Computed band gaps, crystals of space group Pmm2

The table below lists the band gaps of 12 crystals of space group Pmm2, which we calculate with r2SCAN+rVV10 in VASP. We take the structures from an earlier relaxation with rev-vdW-DF2. The mean atomic mass needs no calculation, since the formula fixes it.

```
crystal     mean atomic mass (u)  band gap (eV)
Pb4Se3S                    137.2           1.06
SnPb3S4                    108.6           0.23
Cr2BiIBr2                   99.9           0.00
Ti2TaMoSe8                  83.7           0.00
NbPb2BiO6                   81.2           1.61
TaInPb2O6                   80.6           2.91
MnFeTeSe                    79.3           0.00
NbInPb2O6                   71.8           2.68
VInPb2O6                    67.6           1.45
Re3WO12                     58.4           0.00
CrCoS2Br2                   55.8           0.00
AlCoSb2O6                   42.5           0.63
```

Each step down the group in VInPb2O6 1.45 eV, NbInPb2O6 2.68 eV, TaInPb2O6 2.91 eV brings a rise in the band gap. Sorting by mean atomic mass does not bring the band gap values into any clear order.